The table lists 15 point defects in crystals that contain phosphorus. For each, the density of states near the Fermi level and change in volume per atom come from PBEsol calculations run in the unnamed code.

```
crystal      crystal structure                      defect  DOS within 0.4 eV of the Fermi level (states/eV per atom)  change in volume (%)
YP                   rock salt  Ba-doped, cell of 32 atoms                                                       0.17                  2.69
Th3YP8                      Pm  Se-doped, cell of 24 atoms                                                       0.25                  1.23
CuPSe                     Pnma  Ni-doped, cell of 24 atoms                                                       0.29                 -0.87
LiNi2P2                 I4/mmm  Al-doped, cell of 25 atoms                                                       0.47                  0.48
Pd3P                      Pnma   S-doped, cell of 32 atoms                                                       0.39                  0.33
SrCuP                 P6_3/mmc  Ge-doped, cell of 24 atoms                                                       0.18                  1.60
AlGa4P2N3                  R3m  Si-doped, cell of 30 atoms                                                       0.10                  4.07
InP                  rock salt                    6.25% Fe                                                       0.48                 -1.45
In6PN5                    P3m1  Zn-doped, cell of 48 atoms                                                       0.07                 -1.05
AlP                  NiAs type                    4.17% Si                                                       0.22                  0.53
In2SbP                     R3m  Sn-doped, cell of 28 atoms                                                       0.15                 -0.21
MoP                    WC type  Cu-doped, cell of 36 atoms                                                       0.38                  0.05
TaNbP2                      Cm  Si-doped, cell of 36 atoms                                                       0.29                  0.33
Ga4In2Sb3P3               Pmm2  Si-doped, cell of 24 atoms                                                       0.15                 -0.46
Ga6Sb2As3P                  Cm                     8.33% S                                                       0.32                  0.27
```

For this set, the change in volume per atom and the density of states near the Fermi level appear unrelated. Of the crystals in the table, InP with 6.25% Fe has the highest density of states near the Fermi level, 0.48 states/eV per atom, and Zn-doped In6PN5 the lowest density of states near the Fermi level, 0.07 states/eV per atom.